Lattice parameter c, minimum direct gap, formation energy and density of crystals of space group I-4m2 that contain tellurium

Here the lattice parameter c, minimum direct gap, formation energy and density of 6 crystals of space group I-4m2 that contain tellurium are shown. Each value was calculated in SIESTA 5.4.2, with vdW-DF-C09 as the method.

| crystal | c (Å) | minimum direct gap (eV) | formation energy (eV/atom) | density (g/cm³) |
|---|---|---|---|---|
| Zn2HgTe3 | 18.9576 | 0.43 | -0.1854 | 6.3 |
| MgZn2Te3 | 18.8369 | 1.50 | -0.4349 | 4.8 |
| Zn3TeSe2 | 17.4372 | 1.03 | -0.4733 | 5.3 |
| Cd3TeSe2 | 18.6143 | 0.48 | -0.4357 | 5.7 |
| Zn2CdTe3 | 18.9170 | 0.93 | -0.2558 | 5.6 |
| Mg3TeSe2 | 18.3039 | 2.22 | -1.1210 | 3.4 |

The largest lattice parameter c in the table is found for Zn2HgTe3 (18.9576 Å), and the smallest lattice parameter c for Zn3TeSe2 (17.4372 Å). It can be seen that formation energy and lattice parameter c mostly rise together: the crystals with a higher formation energy usually have a larger lattice parameter c. Not all crystals follow the trend, as Zn3TeSe2 and Mg3TeSe2 show. The formation energy is higher for Zn3TeSe2 (-0.4733 eV/atom versus -1.1210 eV/atom), but the lattice parameter c of Zn3TeSe2, 17.4372 Å, is smaller than that of Mg3TeSe2, 18.3039 Å.